For a first look at point defects in crystals that contain sodium, the table shows the distance to the site's neighbours and maximum gap near the Fermi level of 11 of them, as calculated with r2SCAN in the unnamed code.

```
crystal,crystal structure,defect,mean distance to neighbours (Å),max. gap near the Fermi level (eV)
Na2SO4,Fddd,"N-doped, cell of 28 atoms",1.5585,3.52
Na4SeSO8,F222,"N-doped, cell of 28 atoms",1.7305,2.49
NaReO4,I4_1/a,6.25% N,1.7913,2.18
KNaLi6Pb2O8,P1,"Mg-doped, cell of 36 atoms",1.9481,2.01
Na3InP2O8,C2/m,"Se-doped, cell of 42 atoms",2.1781,3.65
NaLi4F5,I4/mmm,"Zn-doped, cell of 50 atoms",2.2622,5.55
Na3AgO2,Ibam,"Ca-doped, cell of 24 atoms",2.3079,1.39
NaZnAs,P4/nmm,"Cu-doped, cell of 24 atoms",2.5545,0.90
NaHO,P2_1/m,6.25% Ba,2.8030,3.07
NaCrS2,R-3m,"I-doped, cell of 28 atoms",2.8239,1.40
KNaMg2F6,P4/mmm,"Rb-doped, cell of 40 atoms",2.8492,7.61
```

Knowing the distance to the site's neighbours of a crystal here does not tell you much about its maximum gap near the Fermi level. The distance to the site's neighbours is almost equal for I-doped NaCrS2 (2.8239 Å) and Rb-doped KNaMg2F6 (2.8492 Å). Their maximum gap near the Fermi level, however, differs clearly, with 1.40 eV for I-doped NaCrS2 and 7.61 eV for Rb-doped KNaMg2F6. The largest distance to the site's neighbours belongs to Rb-doped KNaMg2F6 (2.8492 Å), and the smallest to N-doped Na2SO4 (1.5585 Å). We can split the table into two groups: 7 crystals that contain oxygen, with a mean distance to the site's neighbours of 2.0453 Å, and the rest, with a mean of 2.6225 Å.